Minimum direct gaps of crystals that contain arsenic from calculation

We calculated the minimum direct gaps of 8 crystals that contain arsenic using LDA as implemented in Elk 10.4.9, and the results are collected in the following table. Prior to these calculations, all structures were relaxed with PBEsol. Unlike the other columns, the mean atomic mass was obtained from the formula rather than from the calculations.

| crystal | mean atomic mass (u) | minimum direct gap (eV) |
|---|---|---|
| RbSnAs (P6_3mc) | 93 | 0.500 |
| Ga3As2P (P3m1) | 65 | 0.628 |
| AlInAsP (P3m1) | 62 | 0.664 |
| Ga2AsP (P3m1) | 61 | 0.745 |
| Ga2AsP (P-4m2) | 61 | 0.895 |
| AlBAs2 (P-4m2) | 47 | 0.601 |
| KMg4As2P (P4/mmm) | 40 | 1.208 |
| Li3As (P6_3/mmc) | 24 | 1.729 |

In general, a larger minimum direct gap goes along with a lower mean atomic mass in this set. This trend does not hold for every pair, however. Of AlInAsP and AlBAs2, AlInAsP has the larger minimum direct gap (0.664 eV against 0.601 eV), yet its mean atomic mass (62 u) is higher than that of AlBAs2 (47 u). Among the crystals in the table, Li3As has the largest minimum direct gap (1.729 eV), whereas RbSnAs has the smallest (0.500 eV).